### Band gap, volume per atom and density of crystals that contain gallium

This table collects calculated band gap, volume per atom and density for 14 crystals that contain gallium, obtained with PBE+D3 in VASP 6.6.1. The mean atomic mass column is derived from the formula, not from the calculations.

| crystal | structure | mean atomic mass (u) | band gap (eV) | volume per atom (Å³) | density (g/cm³) |
|---|---|---|---|---|---|
| GaAlN2 | P4/mmm | 31.18 | 1.1 | 8.95 | 5.782 |
| GaCuO2 | P3m1 | 41.32 | 0.0 | 12.29 | 5.584 |
| GaS | P6_3/mmc | 50.89 | 1.6 | 21.94 | 3.852 |
| GaIn2N3 | P-3m1 | 56.90 | 0.3 | 11.71 | 8.067 |
| Ga2AsN | P3m1 | 57.09 | 0.0 | 16.99 | 5.581 |
| Ga2AsP | R3m | 61.34 | 0.9 | 21.80 | 4.672 |
| Ga3SbAsP | P3m1 | 72.80 | 0.0 | 24.27 | 4.982 |
| Ga3InAs4 | P-43m | 77.96 | 0.0 | 24.63 | 5.255 |
| AlGaIn2As4 | P-42m | 78.25 | 0.2 | 25.87 | 5.022 |
| LiGaTe2 | I-42d | 82.97 | 1.7 | 29.42 | 4.682 |
| Ga4In2SbAs5 | P3m1 | 83.74 | 0.0 | 26.13 | 5.322 |
| GaInGe | P6_3/mmc | 85.72 | 0.0 | 23.15 | 6.150 |
| Ga3Te4 | Fd-3m | 102.80 | 0.0 | 29.05 | 5.875 |
| GaInSb2 | P3m1 | 107.02 | 0.0 | 32.45 | 5.476 |

GaInSb2 has the largest volume per atom in the set, 32.45 Å³, while GaAlN2 has the smallest volume per atom, 8.95 Å³. The mean atomic mass and the volume per atom tend to rise together across the table. GaInGe and AlGaIn2As4 are one exception to this tendency: GaInGe has the higher mean atomic mass (85.72 u against 78.25 u), yet its volume per atom is smaller (23.15 Å³ against 25.87 Å³). Averaged over the 3 crystals that contain nitrogen, the volume per atom is 12.55 Å³. The remaining crystals average 24.64 Å³.